### Computed values for films with (100) faces: surface energy and work function

The following table gives calculated values for 9 films with (100) faces: the surface energy and work function, obtained with PBEsol in VASP.

| crystal | crystal structure | film | surface energy (J/m²) | work function (eV) |
|---|---|---|---|---|
| Al2CuAu(100) | P2_1/m | 18.6 Å | 1.341 | 4.525 |
| Ca2Au2Pb(100) | P4/mbm | 11.9 Å | 0.883 | 2.977 |
| Hf2TaC3(100) | C2/m | 13.6 Å | 1.859 | 3.695 |
| NiB(100) | Cmcm | 5.8 Å | 2.693 | 5.177 |
| Pd4S(100) | P-42_1c | 10.2 Å | 1.660 | 4.877 |
| SrYCoO4(100) | I4mm | 9.2 Å | 1.272 | 3.449 |
| ScCo2Si2(100) | I4/mmm | 7.5 Å | 2.542 | 4.519 |
| La2InNi2(100) | P4/mbm | 15.0 Å | 1.214 | 2.704 |
| BaLi2Ga2(100) | I4/mmm | 7.4 Å | 0.686 | 3.290 |

The surface energy ranges from 0.686 J/m² for BaLi2Ga2(100) to 2.693 J/m² for NiB(100). The surface energy mostly follows the work function: crystals with a larger work function generally show a higher surface energy.

An exception can be seen in Al2CuAu(100) and Hf2TaC3(100). With a work function of 4.525 eV against 3.695 eV, Al2CuAu(100) has the larger work function, and still its surface energy is lower: 1.341 J/m² against 1.859 J/m² for Hf2TaC3(100). Likewise, the tendency does not hold for Pd4S(100) and ScCo2Si2(100). Pd4S(100) has the larger work function of the two (4.877 eV, while ScCo2Si2(100) has 4.519 eV), and yet its surface energy (1.660 J/m²) is lower than that of ScCo2Si2(100) (2.542 J/m²). Although Al2CuAu(100) and ScCo2Si2(100) are nearly equal in work function, 4.525 eV against 4.519 eV, they differ clearly in surface energy, 1.341 J/m² against 2.542 J/m².